We calculated density and volume per atom for 9 crystals of two elements. The method was MACE-MPA-0 and the program was MACE 0.3.16. The results are collected in the table below. Keep in mind that the mean atomic mass is fixed by the formula. It is not an outcome of the calculations.

```
crystal     structure  mean atomic mass (u)  density (g/cm³)  volume per atom (Å³)
Al4Ni            I4/m                 33.32              3.8                14.477
LiGa            Fd-3m                 38.33              4.2                15.176
Ga3Ge2         P4/mbm                 70.89              6.0                19.675
Cu3Si      Cu3Au type                 54.68              7.5                12.028
Mn2Ga          I4/mmm                 59.87              8.2                12.080
Fe3Ge           Fm-3m                 60.04              8.3                11.983
GaPb            I-4m2                138.46              8.6                26.678
Rh2Sb    antifluorite                109.19              9.9                18.225
IrRu5           P-6m2                116.26             13.8                13.945
```

For the density, the two ends of the range are IrRu5 and Al4Ni. IrRu5 sits at the top with 13.8 g/cm³, and Al4Ni sits at the bottom with 3.8 g/cm³. The density and the mean atomic mass tend to move together. A crystal with a higher density usually has a higher mean atomic mass as well. The tendency does not hold everywhere. Take Mn2Ga and Ga3Ge2. The density of Mn2Ga is 8.2 g/cm³ and that of Ga3Ge2 is 6.0 g/cm³, so Mn2Ga has the higher density. Even so, the mean atomic mass of Mn2Ga is lower than that of Ga3Ge2, 59.87 u compared with 70.89 u. Compare Ga3Ge2 with Mn2Ga. The atoms of Ga3Ge2 are heavier, but they also occupy more space: 19.675 Å³ against 12.080 Å³. Since density is the mean atomic mass over the volume per atom, Ga3Ge2 ends up less dense.